# Substitution energy and distance to the site's neighbours for a set of manganese-doped crystals

LDA calculations in VASP give the substitution energy and distance to the site's neighbours of the 8 manganese-doped crystals listed here.

| crystal | crystal structure | defect | substitution energy (eV) | mean distance to neighbours (Å) |
|---|---|---|---|---|
| Mg5Te3Se2 | R-3m | Mn-doped, cell of 30 atoms | 2.59 | 2.77 |
| Ge5Sn | P3m1 | Mn-doped, cell of 24 atoms | 1.71 | 2.36 |
| Ag | fcc | Mn-doped, cell of 27 atoms | 1.25 | 2.81 |
| V3Ir | Pm-3n | Mn-doped, cell of 32 atoms | 1.15 | 2.57 |
| AlCu | R-3m | Mn-doped, cell of 32 atoms | 0.38 | 2.63 |
| Ti3V2Si3 | P6_3/mcm | Mn-doped, cell of 32 atoms | 0.23 | 2.45 |
| FeCoNi2B4 | Pm | Mn-doped, cell of 32 atoms | 0.11 | 2.07 |
| NiSi2 | fluorite | Mn-doped, cell of 24 atoms | −0.24 | 2.27 |

As a rule, where the substitution energy is higher, the distance to the site's neighbours is larger too. Exceptions exist. For Mn-doped Ge5Sn, the substitution energy is 1.71 eV and the distance to the site's neighbours 2.36 Å, for Mn-doped AlCu they are 0.38 eV and 2.63 Å, so the substitution energy of Mn-doped Ge5Sn is higher while its distance to the site's neighbours is smaller. Each defect is neutral, and its energy counts atoms as exchanged with the pure elements.